Calculated Young's modulus and transverse speed of sound of crystals of space group Im-3m

We report the Young's modulus and transverse speed of sound of 8 crystals of space group Im-3m, calculated at the PET-OMat-S level with UPET 0.3.1. We list the mean atomic mass for reference. It follows from the formula.

<table>
<tr><th>crystal</th><th>mean atomic mass (u)</th><th>Young's modulus (GPa)</th><th>transverse speed of sound (km/s)</th></tr>
<tr><td>AgSe3</td><td>86</td><td>44.9</td><td>1.55</td></tr>
<tr><td>Hf4Ni7Ge6</td><td>92</td><td>146.8</td><td>2.27</td></tr>
<tr><td>Zr4Ni7Ge6</td><td>71</td><td>160.5</td><td>2.74</td></tr>
<tr><td>Ti4Ni7Ge6</td><td>61</td><td>154.8</td><td>2.78</td></tr>
<tr><td>Al3Ni4Ge</td><td>49</td><td>154.5</td><td>2.95</td></tr>
<tr><td>Sc4AlRu3</td><td>64</td><td>150.0</td><td>3.06</td></tr>
<tr><td>Al3GaCo4</td><td>48</td><td>231.7</td><td>3.63</td></tr>
<tr><td>Al4NiRu3</td><td>59</td><td>265.9</td><td>3.77</td></tr>
</table>

As a general tendency, the Young's modulus is higher in crystals whose transverse speed of sound is higher. An exception appears for Sc4AlRu3 and Zr4Ni7Ge6, where Sc4AlRu3 has the higher transverse speed of sound (3.06 km/s against 2.74 km/s) but a lower Young's modulus (150.0 GPa against 160.5 GPa).

In this set, the Young's modulus spans 44.9 GPa (AgSe3) to 265.9 GPa (Al4NiRu3). On average, the Young's modulus is 200.5 GPa for the 4 crystals that contain aluminium and 126.8 GPa for the others. The series Ti4Ni7Ge6 154.8 GPa, Zr4Ni7Ge6 160.5 GPa, Hf4Ni7Ge6 146.8 GPa gives a Young's modulus without a consistent direction.